The table below lists substitution energy and change in volume per atom for 13 tantalum-doped crystals that contain oxygen, all calculated with r2SCAN in the unnamed plane-wave code.

| crystal | crystal structure | defect | substitution energy (eV) | change in volume (%) |
|---|---|---|---|---|
| ThGeO4 | I4_1/amd | Ta-doped, cell of 36 atoms | 6.33 | -3.160 |
| Y2O3 | C2/m | Ta-doped, cell of 45 atoms | 5.10 | -0.948 |
| V2O5 | Pmmn | Ta-doped, cell of 28 atoms | -1.54 | -0.807 |
| KNbO3 | Amm2 | Ta-doped, cell of 40 atoms | -0.70 | -0.328 |
| Mg3Nb6O11 | P-3m1 | Ta-doped, cell of 40 atoms | -0.02 | -0.015 |
| MoSnO4 | I4_1md | Ta-doped, cell of 24 atoms | -3.07 | 0.906 |
| SnO2 | P4_2/mnm | Ta-doped, cell of 24 atoms | -2.85 | 1.079 |
| CaTiO3 | Pnma | Ta-doped, cell of 40 atoms | 0.84 | 1.339 |
| ReO3 | P6_322 | Ta-doped, +1.5% biaxial strain in the (0001) plane, cell of 24 atoms | -4.10 | 1.493 |
| ReMoO6 | P4mm | Ta-doped, cell of 32 atoms | -2.80 | 1.563 |
| Ge2SnO6 | C2 | Ta-doped, cell of 36 atoms | -3.31 | 2.459 |
| BiFeO3 | R3c | Ta-doped, cell of 30 atoms | -3.10 | 3.008 |
| Bi2SeO2 | I4/mmm | Ta-doped, cell of 25 atoms | -2.57 | 4.882 |

The change in volume per atom runs from -3.160 % for Ta-doped ThGeO4 up to 4.882 % for Ta-doped Bi2SeO2. Roughly speaking, change in volume per atom runs against substitution energy: a higher substitution energy mostly goes with a smaller change in volume per atom. Not every pair follows it. For Ta-doped Bi2SeO2 the substitution energy is -2.57 eV and for Ta-doped ReO3 it is -4.10 eV, but the change in volume per atom of Ta-doped Bi2SeO2 (4.882 %) is larger than that of Ta-doped ReO3 (1.493 %).

All defects here are neutral. Their energies refer to atoms exchanged with the pure elements.